The following table gives the bulk modulus and Young's modulus of 13 crystals that contain sulfur. Every value in it was calculated with MACE-MPA-0 in MACE.

| crystal | structure | bulk modulus (GPa) | Young's modulus (GPa) |
|---|---|---|---|
| Mg5TeSeS3 | Imm2 | 48.48 | 45.3 |
| Li2Al2Se3S | Pm | 34.08 | 42.0 |
| KNa2PS4 | I-42m | 23.00 | 24.7 |
| Sn4Se3S5 | Cm | 34.52 | 53.5 |
| YCuSO | Pmm2 | 91.65 | 87.1 |
| VCrS4 | I-4 | 17.21 | 22.6 |
| Sc3CuTe2S3 | P-62m | 38.80 | 12.5 |
| Sn4SeS7 | R3m | 38.55 | 61.9 |
| Zn12Te10SeS | P1 | 46.98 | 55.2 |
| LuTiSO2 | P4/mmm | 130.50 | 115.6 |
| SrHfS3 | cubic perovskite | 74.17 | 96.4 |
| CdFe4P4S | I4/mmm | 47.66 | 40.7 |
| EuZnS2 | R-3m | 64.75 | 42.2 |

If we sort the table by Young's modulus, Sc3CuTe2S3 comes at one end with 12.5 GPa and LuTiSO2 at the other with 115.6 GPa. If I compare two crystals from the table, the one with the higher Young's modulus more often than not has the higher bulk modulus. Not every pair fits. For Sn4Se3S5 and CdFe4P4S the Young's modulus is 53.5 GPa and 40.7 GPa, the bulk modulus 34.52 GPa and 47.66 GPa, so Sn4Se3S5 has the lower bulk modulus in spite of its higher Young's modulus.